Using PET-MAD-S 1.6 in UPET, we calculated the bulk modulus, elastic constant C33 and lattice parameter c of 7 crystals of space group P6_322, and the results are listed below.

```
crystal  bulk modulus (GPa)  C33 (GPa)  c (Å)
TaAl5                   107     249.13   8.98
NbAl5                   108     225.91   9.03
Al5Mo                   123     264.64   8.81
Al5W                    127     273.25   8.85
NbCu5                   155     266.55   8.62
TaCu5                   162     284.09   8.61
Cu5Mo                   164     292.75   8.50
```

At the top end of the elastic constant C33 range sits Cu5Mo with 292.75 GPa, and at the bottom end sits NbAl5 with 225.91 GPa. In most cases, the crystals with a higher elastic constant C33 also show a higher bulk modulus.

Exceptions exist. Take TaAl5: its elastic constant C33, 249.13 GPa, is higher than that of NbAl5, 225.91 GPa. Yet its bulk modulus, 107 GPa, is lower than that of NbAl5, 108 GPa. On average, the elastic constant C33 is 281.13 GPa for the 3 crystals that contain copper, and 253.23 GPa for the others.